This table gives the mean nearest-neighbour distance and shear modulus of 10 crystals of space group P3m1. The values come from GFN1-xTB calculations run in tblite 0.8.0.

```
crystal     mean nearest-neighbour distance (Å)  shear modulus (GPa)
Si5GeSn2                                  2.482                 27.7
Si6GePb                                   2.459                 26.0
GaAlAs2                                   2.440                 29.4
Ge15Pb                                    2.521                 26.9
GeC                                       2.003                108.7
Al6As5P                                   2.403                 29.3
Si4Ge3Sn5                                 2.525                 22.3
Al8AsP7                                   2.398                 36.3
Al4Ga2As5P                                2.420                 30.6
W2SeS3                                    2.435                 38.5
```

Crystals with a higher shear modulus mostly have a smaller mean nearest-neighbour distance. This is a tendency, and exceptions occur. Against the trend, the mean nearest-neighbour distance of W2SeS3 is larger than that of Al6As5P, at 2.435 Å against 2.403 Å. This holds although the shear modulus of W2SeS3 is higher, at 38.5 GPa against 29.3 GPa. Si4Ge3Sn5 has the largest mean nearest-neighbour distance, with 2.525 Å. GeC has the smallest, with 2.003 Å.